Listed below are 7 silicon vacancies, each with its density of states near the Fermi level and defect formation energy as calculated with PBEsol in the unnamed plane-wave code.

| crystal | crystal structure | defect | DOS within 0.4 eV of the Fermi level (states/eV per atom) | defect formation energy (eV) |
|---|---|---|---|---|
| ZrHfTi2Si8 | Amm2 | Si vacancy (site 4 of 6), cell of 35 atoms | 0.285 | 1.70 |
| WSiGe | C2/m | Si vacancy, cell of 35 atoms | 0.306 | 2.46 |
| Si5C | I-4m2 | Si vacancy (site 2 of 3), cell of 53 atoms | 0.124 | 0.85 |
| Si4GeSn5 | R3m | Si vacancy (next to 3 Ge and 1 Sn), cell of 29 atoms | 0.243 | −0.57 |
| CoNi3Si8 | Cmmm | Si vacancy (next to 4 Ni), cell of 23 atoms | 0.263 | 1.57 |
| Pt2SiGe | P2_1/m | Si vacancy, cell of 31 atoms | 0.258 | 1.57 |
| Hf2Ni2Si3 | Cmcm | Si vacancy (6-fold site), cell of 27 atoms | 0.452 | 3.46 |

- The density of states near the Fermi level ranges from 0.124 states/eV per atom for the Si vacancy in Si5C to 0.452 states/eV per atom for the Si vacancy in Hf2Ni2Si3.
- A higher density of states near the Fermi level is, for the most part, accompanied by a higher defect formation energy.
- One exception is the Si vacancy in Si4GeSn5: its density of states near the Fermi level is higher than that of the Si vacancy in Si5C (0.243 states/eV per atom against 0.124 states/eV per atom), yet its defect formation energy, −0.57 eV, is lower than that of the Si vacancy in Si5C, 0.85 eV.

Only neutral defects are treated, and their energies are for atoms exchanged with the pure elements.